Using r2SCAN+rVV10 as implemented in VASP, we obtain the gap between filled and empty levels and maximum shift of a host atom of 6 point defects in crystals that contain tungsten, shown in the table.

```
crystal     crystal structure                                                      defect  gap between filled and empty levels (eV)  max. shift of a host atom (Å)
WMo3Te6Se2                 Pm  Te-on-Se antisite (next to 1 Mo and 2 W), cell of 24 atoms                                     0.863                           0.05
WSeS                    P-6m2                                 S vacancy, cell of 23 atoms                                     0.332                           0.04
WMo3Te8                  Pmm2                  Te vacancy (site 2 of 4), cell of 23 atoms                                     0.193                           0.09
WTeS                    P-6m2                  W vacancy (next to 6 Te), cell of 35 atoms                                     0.000                           0.12
W2Te2SeS                 P3m1            W-on-Te antisite (site 2 of 2), cell of 24 atoms                                     0.000                           0.17
WTe2                 P6_3/mmc                                 W vacancy, cell of 23 atoms                                     0.000                           0.33
```

Averaged over the 3 crystals that contain selenium, the gap between filled and empty levels is 0.398 eV, compared with 0.064 eV for the rest. The gap between filled and empty levels mostly decreases as the maximum shift of a host atom increases: a larger maximum shift of a host atom usually comes with a smaller gap between filled and empty levels. The tendency does not hold for the Te-on-Se antisite in WMo3Te6Se2 and the S vacancy in WSeS. With a maximum shift of a host atom of 0.05 Å, the Te-on-Se antisite in WMo3Te6Se2 exceeds the S vacancy in WSeS (0.04 Å) in this respect, but its gap between filled and empty levels of 0.863 eV is larger than that of the S vacancy in WSeS, which is 0.332 eV.